### Results for crystals of space group Pmc2_1 that contain nitrogen: Debye temperature, mean nearest-neighbour distance, lattice parameter b and lattice parameter c

For 6 crystals of space group Pmc2_1 that contain nitrogen, the Debye temperature, mean nearest-neighbour distance, lattice parameter b and lattice parameter c were calculated with PET-OMAD-S using UPET, and the results are given below.

| crystal | elastic Debye temperature (K) | mean nearest-neighbour distance (Å) | b (Å) | c (Å) |
|---|---|---|---|---|
| ScInN2 | 387.0 | 2.11 | 6.1001 | 5.494 |
| SiGeSn2N4 | 500.4 | 1.90 | 7.6270 | 4.995 |
| GaInN2 | 461.7 | 2.00 | 5.8488 | 5.459 |
| Zn3MoN4 | 419.3 | 1.87 | 5.6216 | 5.358 |
| InAlN2 | 528.6 | 1.96 | 5.7672 | 5.382 |
| AlTlPN | 318.4 | 2.11 | 6.4487 | 5.893 |

Of all entries, InAlN2 has the highest Debye temperature, 528.6 K, and AlTlPN the lowest, 318.4 K. Crystals with a higher Debye temperature mostly have a smaller lattice parameter c, though not without exception. Compare GaInN2 and Zn3MoN4: the Debye temperature is 461.7 K for GaInN2 and 419.3 K for Zn3MoN4, yet the lattice parameter c of GaInN2, 5.459 Å, is larger than that of Zn3MoN4, 5.358 Å.